Table of effective electron mass and band gap for crystals that contain aluminium

Using VASP, the effective electron mass and band gap of the 13 crystals that contain aluminium collected in this table were computed with PBE+D3(BJ). Structural relaxation had been carried out separately with PBEsol, prior to the calculations reported here. The column of mean atomic masses is derived from the formulas rather than computed.

```
crystal             mean atomic mass (u)  electron mass (mₑ)  band gap (eV)
AlGa4SbAs4 (I-4m2)                    73                0.03            0.4
AlIn2Sb2P (Cm)                        89                0.04            0.3
AlGa4As4P (I-4m2)                     64                0.07            1.0
Al2GaSb2As (Cm)                       74                0.07            0.4
AlInHgTe4 (I-4)                      122                0.10            1.0
Al3InHg2Te8 (C2)                     116                0.19            0.9
Al2GaInN4 (P-42m)                     37                0.21            1.9
Al3SbAsP (Pmm2)                       51                0.24            0.7
Al4N3F3 (C2)                          21                0.36            3.0
AlBP2 (Pmc2_1)                        25                0.37            0.4
K2NaAlF6 (Fm-3m)                      24                0.54            7.2
LaLuAl2O6 (P4/nbm)                    46                0.66            3.6
AlBN2 (Pmc2_1)                        16                0.70            4.0
```

With 0.70 mₑ, AlBN2 shows the largest effective electron mass in the table, while the smallest effective electron mass, 0.03 mₑ, belongs to AlGa4SbAs4. In most cases, a larger effective electron mass goes together with a lower mean atomic mass.

An exception is AlInHgTe4: its effective electron mass (0.10 mₑ) is larger than that of AlGa4SbAs4 (0.03 mₑ), yet its mean atomic mass, 122 u, is higher than that of AlGa4SbAs4 (73 u). A mean effective electron mass of 0.10 mₑ is found for the 4 entries that contain gallium, while the remaining entries give 0.36 mₑ.